Crystals that contain oxygen: maximum instantaneous d-shell moment, maximum lasting d-shell moment and band gap

Maximum instantaneous d-shell moment, maximum lasting d-shell moment and band gap of 10 crystals that contain oxygen, from PBEsol+DMFT calculations in w2dynamics. Structures were relaxed beforehand with r2SCAN+rVV10. DMFT describes the paramagnet at 600 K.

| crystal | structure | max. instantaneous moment of a d shell (μB) | max. lasting moment of a d shell (μB) | band gap (eV) |
|---|---|---|---|---|
| ScFeO3 | P4mm | 4.665 | 4.6 | 2.2 |
| LaFeO3 | P4mm | 4.608 | 4.6 | 1.3 |
| Ga2Fe2O5 | P-3m1 | 3.872 | 3.9 | 0.0 |
| CoMoTeO6 | P2_12_12 | 2.899 | 2.9 | 2.4 |
| CoH2O2 | P-3m1 | 2.897 | 2.9 | 4.1 |
| NiO | rock salt | 1.915 | 1.9 | 4.5 |
| NiO2 | fluorite | 1.546 | 0.6 | 0.0 |
| NiO2 | I4_1/amd | 1.261 | 0.1 | 0.0 |
| NiPtO4 | P-3m1 | 1.236 | 0.2 | 0.0 |
| NiO2 | rutile | 1.199 | 0.0 | 0.0 |

Maximum instantaneous d-shell moment is largest for ScFeO3 (4.665 μB) and smallest for NiO2 (rutile) (1.199 μB). Mostly, a crystal with a larger maximum instantaneous d-shell moment also has a larger maximum lasting d-shell moment. For NiO2 (I4_1/amd) the maximum instantaneous d-shell moment is larger than for NiPtO4 (1.261 μB, 1.236 μB), but the maximum lasting d-shell moment is smaller (0.1 μB, 0.2 μB). Averaged over the 3 crystals that contain iron, maximum instantaneous d-shell moment is 4.382 μB. The remaining crystals average 1.850 μB.